## Maximum atomic spin moments of crystals that contain nitrogen

We calculated maximum atomic spin moments for 16 crystals that contain nitrogen with PBE, using SIESTA 5.4.2. The table gives the results. Mean atomic masses are taken from the formulas, not from the calculations.

| crystal | mean atomic mass (u) | max. spin moment of an atom (μB) |
|---|---|---|
| Ta3CrN4 (R-3m) | 81.36 | 2.3 |
| TaCoN2 (P-6m2) | 66.97 | 2.2 |
| TaCrN2 (P3m1) | 65.24 | 1.7 |
| HfCrCN (Cm) | 64.13 | 2.2 |
| Hf2TiVN4 (P2/m) | 63.98 | 1.4 |
| Ti4W3MoC4N4 (P3m1) | 58.94 | 0.6 |
| FeMo3N4 (P2/m) | 49.97 | 2.7 |
| Nb4CrN5 (C2/m) | 49.37 | 2.3 |
| Nb4VN5 (C2/m) | 49.26 | 0.9 |
| Mn6Zn2BN (P4/mmm) | 48.52 | 2.6 |
| Nb3CrN4 (R-3m) | 48.34 | 2.3 |
| TiNbCN (P3m1) | 41.70 | 0.0 |
| MnN (I-4m2) | 34.47 | 1.8 |
| Cr4CN3 (Pm-3m) | 32.75 | 2.5 |
| Ti2CrN3 (Immm) | 31.63 | 2.2 |
| MgMnZnN3 (Cc) | 31.11 | 1.7 |

Of the crystals listed, FeMo3N4 has the largest maximum atomic spin moment (2.7 μB) and TiNbCN the smallest maximum atomic spin moment (0.0 μB). The mean atomic mass varies without clear regard to the maximum atomic spin moment. The mean maximum atomic spin moment is 1.1 μB for the 4 crystals that contain titanium and 2.1 μB for the remainder.